We take 10 crystals of space group P3m1 that contain chlorine and compare their lattice parameter a and formation energy, calculated with MACE-MPA-0 using MACE 0.3.16. Unlike the other columns, the mean atomic mass is fixed by the formula rather than calculated.

```
crystal	a (Å)	formation energy (eV/atom)	mean atomic mass (u)
Cu2AsCl	3.551	-0.136	59
LiCrAsCl	3.615	-0.668	42
Mn2AsCl	4.041	-0.152	55
NaCuCl2	4.072	-1.133	39
NaAuCl2	4.381	-0.920	73
CdHgPCl	4.386	-0.276	95
Cd2AsCl	4.457	-0.414	84
Hg2AsCl	4.494	-0.196	128
CdHgAsCl	4.504	-0.295	106
CdHgSbCl	4.807	-0.274	118
```

The largest lattice parameter a belongs to CdHgSbCl, at 4.807 Å, and the smallest lattice parameter a to Cu2AsCl, at 3.551 Å. On the whole, the crystals with a larger lattice parameter a are also the ones with a higher mean atomic mass. Take NaCuCl2 and Cu2AsCl: the lattice parameter a is larger for NaCuCl2 (4.072 Å against 3.551 Å), but the mean atomic mass is lower (39 u against 59 u). CdHgPCl 4.386 Å, CdHgAsCl 4.504 Å, CdHgSbCl 4.807 Å: going down the group, the lattice parameter a rises at every step. For the 4 crystals that contain mercury, the mean lattice parameter a comes to 4.548 Å. The others average 4.019 Å. Cd2AsCl and Hg2AsCl have nearly the same lattice parameter a, 4.457 Å and 4.494 Å, but clearly different mean atomic masses, 84 u and 128 u.

Keep in mind that these calculations say nothing about whether each crystal can be made. Some are known only on paper.